This table holds the density of states near the Fermi level and mean nearest-neighbour distance that I calculated for 9 crystals of four elements. The calculations were done with PBEsol in VASP. The mean atomic mass is given by the formula and was not part of the calculations.

| crystal | structure | DOS within 0.2 eV of the Fermi level (states/eV per atom) | mean atomic mass (u) | mean nearest-neighbour distance (Å) |
|---|---|---|---|---|
| Ti6ZnAlC2 | P4/mmm | 0.6 | 40.4 | 2.2342 |
| ZnCdCu2O4 | P4/mmm | 0.5 | 46.1 | 2.1831 |
| TaNb4C2N3 | P-6m2 | 0.4 | 61.9 | 2.2109 |
| CaZnGeSb2 | P-6m2 | 0.3 | 84.3 | 2.7742 |
| La2ZnSi3Ge3 | Amm2 | 0.3 | 71.7 | 2.5605 |
| PtIr2RuSi4 | Pm | 0.3 | 99.1 | 2.4128 |
| Ga2InBi2P | I-4m2 | 0.2 | 117.2 | 2.6166 |
| SbAsTe2S | Cm | 0.1 | 96.8 | 2.7175 |
| Al2InBSb4 | Pmm2 | 0.0 | 83.3 | 2.4989 |

Of all the crystals, CaZnGeSb2 has the largest mean nearest-neighbour distance, at 2.7742 Å, and ZnCdCu2O4 has the smallest, at 2.1831 Å. The mean atomic mass and the mean nearest-neighbour distance tend to rise together: a higher mean atomic mass usually comes with a larger mean nearest-neighbour distance. PtIr2RuSi4 and CaZnGeSb2 are an exception. PtIr2RuSi4 has the higher mean atomic mass (99.1 u against 84.3 u). Yet its mean nearest-neighbour distance is smaller, at 2.4128 Å against 2.7742 Å.